**Calculated values of longitudinal speed of sound and isotopically pure lattice thermal conductivity at 300 K for crystals that contain magnesium**

The table lists the longitudinal speed of sound and isotopically pure lattice thermal conductivity at 300 K of 11 crystals that contain magnesium, calculated with PBEsol in the unnamed code.

| crystal | structure | longitudinal speed of sound (km/s) | lattice thermal conductivity at 300 K, single isotopes (W/(m K)) |
|---|---|---|---|
| MgAg2SnSe4 | I-42m | 3.619 | 1 |
| MgPb2SeS2 | P-3m1 | 3.908 | 1 |
| MgHg4S5 | I-4m2 | 3.493 | 1 |
| MgCd3Te2Se2 | P3m1 | 3.438 | 4 |
| Mg2ZnCdS4 | P3m1 | 5.160 | 9 |
| MgZnSe2 | Pmc2_1 | 4.362 | 10 |
| MgZn4Te5 | I-4m2 | 3.736 | 11 |
| Mg3ZnGe2O8 | R-3m | 7.818 | 17 |
| MgSiO3 | R3c | 10.397 | 20 |
| MgZn5S6 | Pmm2 | 5.505 | 21 |
| MgO | rock salt | 9.532 | 62 |

Of the crystals in the table, MgSiO3 had the highest longitudinal speed of sound (10.397 km/s) and MgCd3Te2Se2 the lowest longitudinal speed of sound (3.438 km/s). In most cases, a higher isotopically pure lattice thermal conductivity at 300 K was accompanied by a higher longitudinal speed of sound. Compared with MgAg2SnSe4, MgCd3Te2Se2 had a higher isotopically pure lattice thermal conductivity at 300 K (4 W/(m K) against 1 W/(m K)) but a lower longitudinal speed of sound (3.438 km/s against 3.619 km/s), contrary to the trend. Whether all of these crystals can actually be made was not addressed by the calculations, and some of them exist only on paper.